### Computed maximum shift of a host atom, outward shift of the neighbours and defect formation energy of selected point defects in crystals that contain tellurium

Calculations with PET-OMat-S+D3(BJ) in UPET 0.3.1 supplied the maximum shift of a host atom, outward shift of the neighbours and defect formation energy shown below for 12 point defects in crystals that contain tellurium.

```
crystal      crystal structure                                                                      defect  max. shift of a host atom (Å)  mean outward shift of neighbours (Å)  defect formation energy (eV)
Bi3SbTe6                   R3m                                  Bi vacancy (site 3 of 3), cell of 29 atoms                            0.2                                -0.014                           2.0
Bi5SbTe6                  P3m1                                  Te vacancy (site 6 of 6), cell of 35 atoms                            0.3                                -0.157                           1.9
Bi4Te3Se3                  R3m                                  Te vacancy (site 1 of 3), cell of 29 atoms                            0.2                                -0.147                           1.7
Cd2Sb2Te5                P-3m1                                                Sb vacancy, cell of 35 atoms                            0.5                                -0.084                           1.6
Bi3SbTe5S                   Pm                                  Te vacancy (site 5 of 5), cell of 29 atoms                            0.4                                -0.138                           1.4
MnBi2Te4                     –                                  Te-on-Bi antisite, sheet, cell of 28 atoms                            1.1                                 0.136                           1.0
WMoTe2Se2                 P3m1                          Te-on-Se antisite (next to 3 Mo), cell of 24 atoms                            0.1                                 0.054                           0.6
Sb2Te2Se                    P1                           Sb-on-Te antisite (site 4 of 4), cell of 30 atoms                            0.1                                -0.122                           0.4
BiSbTe3                 P2_1/m                                         Bi-on-Sb antisite, cell of 30 atoms                            0.1                                 0.049                          -0.2
Ga2In2TeSe3                 Cm  Se-on-Te antisite, +1% biaxial strain in the (100) plane, cell of 32 atoms                            0.1                                -0.073                          -0.4
Mo2TeSeS2                 P3m1                                         Se-on-Te antisite, cell of 24 atoms                            0.0                                -0.021                          -0.9
MgAg2GeTe4               I-42m                                         Mg-on-Ag antisite, cell of 32 atoms                            0.1                                 0.026                          -1.3
```

As a rule, though not without exceptions, the crystals whose defect formation energy is higher also have the larger maximum shift of a host atom. Compared with the Te-on-Bi antisite in MnBi2Te4, the Bi vacancy in Bi3SbTe6 has the higher defect formation energy (2.0 eV against 1.0 eV) and yet the smaller maximum shift of a host atom (0.2 Å against 1.1 Å). The defects considered carry no charge, and their energies assume atoms are exchanged with the pure elements.